Crystals that contain antimony and their calculated density, mean nearest-neighbour distance and minimum direct gap

The following values are calculated, not measured: density, mean nearest-neighbour distance and minimum direct gap for 10 crystals that contain antimony, obtained with r2SCAN in VASP. Note that the mean atomic mass column comes from the chemical formula, not from the calculations.

```
crystal	structure	density (g/cm³)	mean nearest-neighbour distance (Å)	mean atomic mass (u)	minimum direct gap (eV)
Al2In4Sb3As3	Cm	5.155	2.6301	91.9	0.175
PdSb2	C2/c	7.448	2.6098	116.6	0.423
BiSbN2O	Cc	7.561	2.0931	75.0	0.757
La2BeSb2Se	P-6m2	4.641	2.7287	101.6	0.950
GaBSbAs	R3m	5.609	2.2288	69.3	1.085
Al3Ga3Sb2As3P	Cm	4.499	2.4531	65.8	1.484
Al4GaSb5	Imm2	4.438	2.6702	78.6	1.493
Cs2AgSbI6	Fm-3m	4.794	3.2487	125.7	1.655
Al4InSb4P	I-4	4.342	2.5541	74.1	1.799
NaSbO3	R-3	4.960	2.0504	38.5	3.732
```

At the upper end of the mean nearest-neighbour distance values is Cs2AgSbI6 with 3.2487 Å. At the lower end is NaSbO3 with 2.0504 Å. On the whole, the mean nearest-neighbour distance follows the mean atomic mass: where the mean atomic mass is higher, the mean nearest-neighbour distance is usually larger too. An exception is PdSb2: its mean atomic mass (116.6 u) is higher than that of Al4GaSb5 (78.6 u), yet its mean nearest-neighbour distance (2.6098 Å) is smaller than that of Al4GaSb5 (2.6702 Å). It should be kept in mind that such calculations do not show whether every one of these crystals can be made. Some are known only as hypothetical structures.